## Defect formation energy and maximum gap near the Fermi level for a set of point defects in crystals that contain strontium

We calculated the defect formation energy and maximum gap near the Fermi level for 16 point defects in crystals that contain strontium and collected the results in the table below. The method was PBEsol, and the program was the unnamed code.

```json
[
  {"crystal": "SrCaF4", "crystal structure": "P4/mmm", "defect": "Ca vacancy, cell of 47 atoms", "defect formation energy (eV)": 13.804, "max. gap near the Fermi level (eV)": 7.0},
  {"crystal": "SrN6", "crystal structure": "Fddd", "defect": "N vacancy (2-fold site), cell of 55 atoms", "defect formation energy (eV)": 0.920, "max. gap near the Fermi level (eV)": 3.5},
  {"crystal": "SrSc2ZrO6", "crystal structure": "Pmc2_1", "defect": "Sc interstitial, cell of 41 atoms", "defect formation energy (eV)": 5.311, "max. gap near the Fermi level (eV)": 3.3},
  {"crystal": "SrSb2O6", "crystal structure": "P-31m", "defect": "Li interstitial, cell of 28 atoms", "defect formation energy (eV)": -0.762, "max. gap near the Fermi level (eV)": 2.9},
  {"crystal": "SrSO3", "crystal structure": "P2_1/m", "defect": "O vacancy (site 1 of 2), cell of 29 atoms", "defect formation energy (eV)": 3.630, "max. gap near the Fermi level (eV)": 2.8},
  {"crystal": "SrLu2O4", "crystal structure": "Cmcm", "defect": "Lu-on-Sr antisite, cell of 28 atoms", "defect formation energy (eV)": 0.540, "max. gap near the Fermi level (eV)": 2.7},
  {"crystal": "Ba3SrMo4O16", "crystal structure": "P1", "defect": "O vacancy (site 16 of 16), cell of 23 atoms", "defect formation energy (eV)": 5.208, "max. gap near the Fermi level (eV)": 2.7},
  {"crystal": "Sr2TiO4", "crystal structure": "Immm", "defect": "Ti vacancy, −0.75% biaxial strain in the (100) plane, cell of 34 atoms", "defect formation energy (eV)": 15.183, "max. gap near the Fermi level (eV)": 2.6},
  {"crystal": "Sr3TaAl3Si2O14", "crystal structure": "P321", "defect": "O vacancy (next to 1 Al and 1 Ta), cell of 45 atoms", "defect formation energy (eV)": 6.170, "max. gap near the Fermi level (eV)": 2.3},
  {"crystal": "SrCaTi2O6", "crystal structure": "I-42m", "defect": "Sr-on-Ca antisite, cell of 40 atoms", "defect formation energy (eV)": -0.088, "max. gap near the Fermi level (eV)": 2.2},
  {"crystal": "SrSc2O4", "crystal structure": "Cmcm", "defect": "O vacancy (next to 4 Sc), cell of 41 atoms", "defect formation energy (eV)": 6.597, "max. gap near the Fermi level (eV)": 2.2},
  {"crystal": "BaSrTi2O6", "crystal structure": "R3m", "defect": "O vacancy (5-fold site), cell of 29 atoms", "defect formation energy (eV)": 5.229, "max. gap near the Fermi level (eV)": 2.0},
  {"crystal": "BaSr2Ti3O9", "crystal structure": "P-3m1", "defect": "O vacancy (site 2 of 2), cell of 29 atoms", "defect formation energy (eV)": 5.244, "max. gap near the Fermi level (eV)": 2.0},
  {"crystal": "Sr4SnO6", "crystal structure": "R-3c", "defect": "Sr interstitial, cell of 45 atoms", "defect formation energy (eV)": 3.686, "max. gap near the Fermi level (eV)": 1.6},
  {"crystal": "SrAgBiSe3", "crystal structure": "P2_1/m", "defect": "Bi vacancy, cell of 23 atoms", "defect formation energy (eV)": 3.262, "max. gap near the Fermi level (eV)": 1.3},
  {"crystal": "SrAu2O4", "crystal structure": "I4_1/a", "defect": "Au vacancy, cell of 27 atoms", "defect formation energy (eV)": 4.476, "max. gap near the Fermi level (eV)": 1.3}
]
```

Averaged over the 13 crystals that contain oxygen, the maximum gap near the Fermi level was 2.4 eV. Averaged over the others, it was 3.9 eV. We looked for a trend between the maximum gap near the Fermi level and the defect formation energy and did not find one in this table.

In these calculations the defects carried no charge, and the energies assumed that atoms were exchanged with the pure elements.